Comparing density and volume per atom across crystals of two elements

For 6 crystals of two elements, the density and volume per atom were calculated with r2SCAN. The calculations were done in the unnamed plane-wave code. The table shows the results.

| crystal | structure | density (g/cm³) | volume per atom (Å³) |
|---|---|---|---|
| GaSb3 | Cu3Au type | 6.97 | 25.89 |
| MgTe | wurtzite | 3.73 | 33.81 |
| RuSb | rock salt | 9.64 | 19.19 |
| PbSe2 | I4/mcm | 7.41 | 27.29 |
| SiO2 | Cmme | 1.91 | 17.44 |
| PbSe | wurtzite | 6.60 | 36.02 |

The highest density in the table belongs to RuSb (9.64 g/cm³). The lowest density belongs to SiO2 (1.91 g/cm³). There is no obvious pattern linking the volume per atom to the density in these data. Density is the mean atomic mass divided by the volume per atom. With the mass in u and the volume in Å³, we multiply by 1.6605 to get g/cm³.